The table below holds the lattice parameter c, Debye temperature and lattice parameter b for 11 crystals of space group P2. All values are computed with PBE in VASP.

| crystal | c (Å) | elastic Debye temperature (K) | b (Å) |
|---|---|---|---|
| Al2Ga2SbAs2P | 5.8077 | 342.50 | 5.8012 |
| Hf2SiSnO8 | 5.0901 | 490.07 | 5.5766 |
| HfSiGeSnO8 | 5.0352 | 562.96 | 5.5261 |
| MgZnW2O8 | 4.9821 | 406.51 | 5.7804 |
| Na6BiSbO8 | 5.9132 | 410.75 | 6.7374 |
| Zr3HfO8 | 5.2700 | 472.37 | 5.7967 |
| ZrHfTiGeO8 | 5.7896 | 423.41 | 5.4939 |
| LuYTa2O8 | 5.2831 | 330.76 | 5.5796 |
| SiGe2SnO8 | 4.8727 | 671.40 | 5.4269 |
| Te5Se | 7.7281 | 150.32 | 4.5342 |
| SiGe2PbO8 | 4.9323 | 518.83 | 5.5006 |

In this table SiGe2SnO8 reaches the highest Debye temperature, 671.40 K, while Te5Se has the lowest Debye temperature, 150.32 K. On the whole, a higher Debye temperature goes with a smaller lattice parameter c in this table. Compare Na6BiSbO8 with LuYTa2O8. With 410.75 K against 330.76 K, Na6BiSbO8 has a higher Debye temperature, yet its lattice parameter c of 5.9132 Å is larger than the 5.2831 Å of LuYTa2O8. I split the table into the 4 crystals that contain silicon and the others. The mean Debye temperature is 560.82 K for the first group and 362.37 K for the second.